Electron affinity, ionisation energy and minimum direct gap for a set of sheets that contain selenium

We start with a table of 8 sheets that contain selenium. Its columns show the electron affinity, ionisation energy and minimum direct gap, each calculated with VASP at the PBE+rVV10L level. The crystal structures used here had already been relaxed with PBE+D3(BJ), which is a different method.

```
crystal,form,electron affinity (eV),ionisation energy (eV),minimum direct gap (eV)
Bi2Se3,3 layers,5.157,5.5,0.370
Hf2Se3S,3 layers,5.147,5.6,0.464
PtSeS,3 layers,4.804,5.0,0.597
As2Se3,4 layers,4.507,5.1,0.694
SnSe2,2 layers,5.322,6.0,0.919
BiSb3Te4Se2,single layer,4.348,5.0,0.981
WTeSe,4 layers,3.518,4.1,1.397
SrSbSe3,2 layers,4.656,6.0,1.591
```

The largest electron affinity in this table is that of SnSe2, 5.322 eV, while the smallest is that of WTeSe, 3.518 eV. Broadly speaking, where the ionisation energy is higher, the electron affinity is larger as well. Compare SrSbSe3 with Bi2Se3. Although SrSbSe3 has the higher ionisation energy of the two (6.0 eV and 5.5 eV), its electron affinity of 4.656 eV is smaller than the 5.157 eV of Bi2Se3.